## Calculated band gap and volume per atom of crystals that contain oxygen

Here we look at 11 crystals that contain oxygen. Their band gap and volume per atom, given in the table, come from calculations with r2SCAN carried out in VASP 6.6.1. These results say nothing about whether each crystal can be made in practice, and a few of them exist so far only on paper.

```
crystal	band gap (eV)	volume per atom (Å³)
Ti2GeO6 (C222)	4.16	19.0
Cd2SO (P4/mmm)	0.58	16.9
CaSn2O5 (Cmcm)	2.21	14.3
NaBO2 (P2_1/c)	4.86	12.7
NaCuO (I4/mmm)	1.68	14.9
BaSrHfVO6 (F-43m)	0.00	12.9
Sr2HfPbO6 (Pmm2)	1.16	14.5
NaLiO2 (P4/mmm)	0.00	10.8
CsLaNb2O7 (P4/mmm)	2.06	15.7
LaYAl2O6 (P2_1/c)	4.00	13.2
Na2AsPH8O10 (Pm)	5.05	9.8
```

Sorting the crystals by band gap leaves the volume per atom scattered, so within this table the two are not clearly related. Of all the crystals in the table, Ti2GeO6 has the largest volume per atom, 19.0 Å³, and Na2AsPH8O10 the smallest, 9.8 Å³.